Comparing effective hole mass and minimum direct gap across crystals that contain boron

Here we look at 8 crystals that contain boron. For each one the table gives effective hole mass and minimum direct gap, calculated with TASK using GPAW. A different method, r2SCAN, was used to relax the structures first.

| crystal | hole mass (mₑ) | minimum direct gap (eV) |
|---|---|---|
| BN (zinc blende) | 0.27 | 10.367 |
| Al2BN3 (P6_3mc) | 0.76 | 5.818 |
| BP (zinc blende) | 0.23 | 3.564 |
| BAs (zinc blende) | 0.19 | 3.487 |
| B3AsP2 (P3m1) | 0.22 | 3.119 |
| BSb (zinc blende) | 0.17 | 3.109 |
| B3Sb2As (P3m1) | 0.18 | 1.288 |
| GaBSb2 (P-4m2) | 0.10 | 0.349 |

The effective hole mass and the minimum direct gap tend to move together. A crystal with a larger effective hole mass usually has a larger minimum direct gap as well. Al2BN3 and BN go against this tendency. Al2BN3 has the larger effective hole mass of the two (0.76 mₑ and 0.27 mₑ), but its minimum direct gap of 5.818 eV is smaller than that of BN, which is 10.367 eV.